**Computed elastic constant C13 and elastic constant C12 for a set of crystals that contain oxygen**

The table lists the elastic constant C13 and elastic constant C12 of 10 crystals that contain oxygen, which I calculated with MACE-MPA-0 in MACE. I list the mean atomic mass for reference. It comes from the formula, not from the calculations.

```
crystal,structure,C13 (GPa),mean atomic mass (u),C12 (GPa)
HfVO4,R-3m,214.0,48.90,188.52
Zr8O13,R-3,137.5,44.66,125.57
Y2CrCoO6,P-6m2,131.5,38.47,116.11
YTiSO6,P312,92.3,29.43,101.25
Ca2TaFeO6,P4/mmm,89.1,41.29,97.19
MgSiO3,R-3,74.8,20.08,141.77
GaInBi2O6,P-3m1,73.1,69.85,202.80
La2O3,P-3m1,71.6,65.16,110.91
GeCO4,P4/nbm,69.5,24.77,199.19
Sc2TeO2,I4/mmm,37.4,49.90,79.89
```

The mean atomic mass and the elastic constant C13 do not appear to be related in any clear way here. The elastic constant C13 ranges from 37.4 GPa for Sc2TeO2 to 214.0 GPa for HfVO4. Some of these crystals exist only on paper, and calculations like these do not tell whether all of them can be made.